A table of formation energy and mean nearest-neighbour distance for crystals that contain cobalt

Using PBE in VASP 6.6.1, we calculated the formation energy and mean nearest-neighbour distance of 19 crystals that contain cobalt, and the results are listed below. The column for mean atomic mass is taken from the formula of each crystal, not from the calculations.

| crystal | formation energy (eV/atom) | mean atomic mass (u) | mean nearest-neighbour distance (Å) |
|---|---|---|---|
| Ta4AlCo8Ag3 (I4/mmm) | -0.01 | 97 | 2.54 |
| Co2RhIr (Pmm2) | 0.03 | 103 | 2.58 |
| Co2PtIrSi4 (Pm) | -0.62 | 77 | 2.31 |
| MnFeCoPt (Pmmm) | -0.10 | 91 | 2.59 |
| Nb8FeCoSi2 (P422) | -0.34 | 76 | 2.57 |
| Li4CoF7 (F-43m) | -2.55 | 18 | 1.86 |
| MnFe2Co3 (P4/mmm) | 0.06 | 57 | 2.46 |
| CoPdRu2Si2 (P-6m2) | -0.26 | 71 | 2.42 |
| CoNi2Pd (I4/mmm) | 0.04 | 71 | 2.58 |
| Al2Co2Cu (I4/mmm) | -0.26 | 47 | 2.49 |
| FeCoP (Amm2) | -0.52 | 49 | 2.21 |
| Co3Ir (R-3m) | 0.08 | 92 | 2.51 |
| ZrCoP (half-Heusler) | -0.99 | 60 | 2.47 |
| CoSi (CsCl type) | -0.41 | 44 | 2.41 |
| MgCdCo4O6 (P3m1) | -1.02 | 39 | 1.99 |
| MgCdCo4O8 (F-43m) | -1.30 | 36 | 1.95 |
| NbCo (CsCl type) | -0.06 | 76 | 2.67 |
| Ta3CoW2Mo3 (R3) | 0.01 | 140 | 2.73 |
| YVCoCu (Amm2) | 0.09 | 66 | 2.41 |

In most cases, the crystals with a larger mean nearest-neighbour distance also show a higher mean atomic mass. Exceptions exist. Take Al2Co2Cu: its mean nearest-neighbour distance, 2.49 Å, is larger than that of Co2PtIrSi4, 2.31 Å. Yet its mean atomic mass, 47 u, is lower than that of Co2PtIrSi4, 77 u. The largest mean nearest-neighbour distance in the table belongs to Ta3CoW2Mo3 (2.73 Å). The smallest mean nearest-neighbour distance belongs to Li4CoF7 (1.86 Å).